**Electron affinity, ionisation energy and band gap for a set of films that contain tellurium**

The table lists the electron affinity, ionisation energy and band gap of 10 films that contain tellurium. All values were calculated with PW91 in VASP. The crystal structures had been relaxed beforehand with PBEsol.

```
crystal            crystal structure    film  electron affinity (eV)  ionisation energy (eV)  band gap (eV)
AgInTe2(11-20)                   R3m   6.6 Å                     4.5                     4.7            0.2
Hg3Te2Se(11-20)                 P3m1   9.0 Å                     4.4                     5.0            0.6
Ge2SnTe2Se(010)                   Cm  10.4 Å                     4.2                     4.6            0.4
CdHgTeS(11-20)                  P3m1   8.7 Å                     4.1                     5.4            1.3
SnPb4TeSe4(11-20)                R3m   6.5 Å                     4.0                     4.5            0.4
Pb3TeSeS(11-20)                 P3m1  10.9 Å                     4.0                     4.6            0.6
ZnCdTe2(110)                   I-42d  11.1 Å                     3.7                     5.2            1.5
MgZnTe2(11-20)                   R3m  11.0 Å                     3.5                     5.5            2.0
ZnTe(110)                zinc blende  10.7 Å                     3.4                     5.2            1.8
SrTe(110)                  rock salt  11.7 Å                     2.7                     4.1            1.4
```

The band gap ranges from 0.2 eV for AgInTe2(11-20) to 2.0 eV for MgZnTe2(11-20). Crystals with a larger electron affinity mostly have a smaller band gap. An exception is Hg3Te2Se(11-20). Its electron affinity is larger than that of SnPb4TeSe4(11-20) (4.4 eV against 4.0 eV), but its band gap is larger: 0.6 eV against 0.4 eV.